Calculated density, minimum direct gap and volume per atom for elemental crystals

Here you will find 7 elemental crystals, each with its density, minimum direct gap and volume per atom as calculated in VASP at the PW91 level.

| crystal | structure | density (g/cm³) | minimum direct gap (eV) | volume per atom (Å³) |
|---|---|---|---|---|
| Ge | P4_32_12 | 5.5 | 0.249 | 21.76 |
| Si | I4/mmm | 2.2 | 0.451 | 21.59 |
| Si | diamond | 2.3 | 2.577 | 20.44 |
| Si | P6_3/mmc | 2.3 | 1.008 | 20.43 |
| C | P6_3/mmc | 3.5 | 4.994 | 5.71 |
| C | diamond | 3.5 | 5.599 | 5.71 |
| C | R-3 | 3.5 | 4.705 | 5.67 |

Of all the crystals listed, C (diamond) comes out with the largest minimum direct gap (5.599 eV), while Ge has the smallest (0.249 eV). The minimum direct gap mostly falls as the volume per atom rises. It does not hold for C (diamond) and C (R-3). Here the crystal with the larger volume per atom, C (diamond) (5.71 Å³ against 5.67 Å³), is also the one whose minimum direct gap is larger (5.599 eV against 4.705 eV).